Volume per atom, minimum direct gap and density of crystals that contain silicon

The volume per atom, minimum direct gap and density listed here for 8 crystals that contain silicon are calculated values. We obtained them with LDA in Quantum ESPRESSO. The mean atomic mass is included for reference. It follows from the formula and involves no calculation of the crystal.

| crystal | structure | volume per atom (Å³) | mean atomic mass (u) | minimum direct gap (eV) | density (g/cm³) |
|---|---|---|---|---|---|
| Si3GeO8 | C2 | 13.7 | 23.7 | 4.8 | 2.88 |
| Hf2SiSnO8 | I-4m2 | 11.6 | 52.6 | 3.6 | 7.52 |
| SiGeO4 | Pmn2_1 | 8.4 | 27.5 | 3.2 | 5.41 |
| SiO2 | fluorite | 7.7 | 20.0 | 1.8 | 4.34 |
| Si3PbC4 | P3m1 | 11.8 | 42.4 | 1.2 | 5.96 |
| NbCoSi | half-Heusler | 14.1 | 60.0 | 1.1 | 7.06 |
| HfSiC2 | Pm | 11.8 | 57.6 | 0.7 | 8.13 |
| RuSi | zinc blende | 17.8 | 64.6 | 0.5 | 6.03 |

- RuSi has the largest volume per atom in the table, at 17.8 Å³. The smallest volume per atom belongs to SiO2, at 7.7 Å³.
- Across the table, a larger volume per atom tends to go with a higher mean atomic mass.
- Si3GeO8 and Hf2SiSnO8 are an example where the tendency fails: the volume per atom of Si3GeO8 is larger (13.7 Å³ against 11.6 Å³), and still its mean atomic mass, 23.7 u, is lower than the 52.6 u found for Hf2SiSnO8.
- On average, the volume per atom is 10.3 Å³ for the 4 crystals that contain oxygen, and 13.9 Å³ for the rest.